This entry records isotopically pure lattice thermal conductivity at 300 K, density and volume per atom of 6 crystals that contain sulfur. The values were calculated with PET-OMAD-S+D3(BJ), using UPET 0.3.1. The mean atomic mass needed no calculation beyond the formula.

```
crystal            lattice thermal conductivity at 300 K, single isotopes (W/(m K))  mean atomic mass (u)  density (g/cm³)  volume per atom (Å³)
ZnCd2S3 (I-4m2)                                                                9.96                    64             4.83                  22.1
Zn3SeS2 (P3m1)                                                                19.54                    57             4.78                  19.6
MgCdS2 (P3m1)                                                                  9.50                    50             3.63                  23.0
ZnS (zinc blende)                                                             54.38                    49             4.33                  18.7
ZnBeS2 (Pmc2_1)                                                               27.27                    35             3.57                  16.1
Mg2SiS4 (spinel)                                                              10.56                    29             2.70                  18.0
```

Of the crystals listed, MgCdS2 had the largest volume per atom, 23.0 Å³, and ZnBeS2 the smallest volume per atom, 16.1 Å³. A tendency showed between mean atomic mass and volume per atom: the two mostly rose together. The comparison of ZnCd2S3 with MgCdS2 ran the other way. With 64 u against 50 u, ZnCd2S3 had the higher mean atomic mass, yet its volume per atom of 22.1 Å³ was smaller than the 23.0 Å³ of MgCdS2.